Calculated density of states near the Fermi level and distance to the site's neighbours for point defects in crystals that contain tantalum

For this report, 10 point defects in crystals that contain tantalum were studied. Their density of states near the Fermi level and distance to the site's neighbours, as calculated with r2SCAN in VASP, are shown in the table.

| crystal | crystal structure | defect | DOS within 0.4 eV of the Fermi level (states/eV per atom) | mean distance to neighbours (Å) |
|---|---|---|---|---|
| TaNbCo3Ru3 | P-4m2 | 16.7% Ir | 0.96 | 2.68 |
| TaCo3 | Cu3Au type | 12.5% W | 0.80 | 2.52 |
| HfTa2C3 | P2/m | 12.5% Nb | 0.28 | 2.27 |
| HfTaC2 | R-3m | Ti-doped, cell of 28 atoms | 0.26 | 2.25 |
| TaN | WC type | 12.5% Nb | 0.05 | 2.24 |
| TiTa7Al2C6 | P3m1 | 5.56% N | 0.29 | 2.21 |
| TaWN2 | Pmm2 | 16.7% C | 0.30 | 2.20 |
| TaVC2 | P4/mmm | 25% W | 0.47 | 2.20 |
| KLaTa2O6 | Fm-3m | 8.33% F | 0.27 | 2.15 |
| Ti3Ta3Al2C4 | P3m1 | 16.7% V | 0.36 | 2.04 |

No clear tendency links the distance to the site's neighbours to the density of states near the Fermi level in these results. Of the crystals in the table, TaNbCo3Ru3 with 16.7% Ir has the highest density of states near the Fermi level, at 0.96 states/eV per atom, and TaN with 12.5% Nb has the lowest density of states near the Fermi level, at 0.05 states/eV per atom.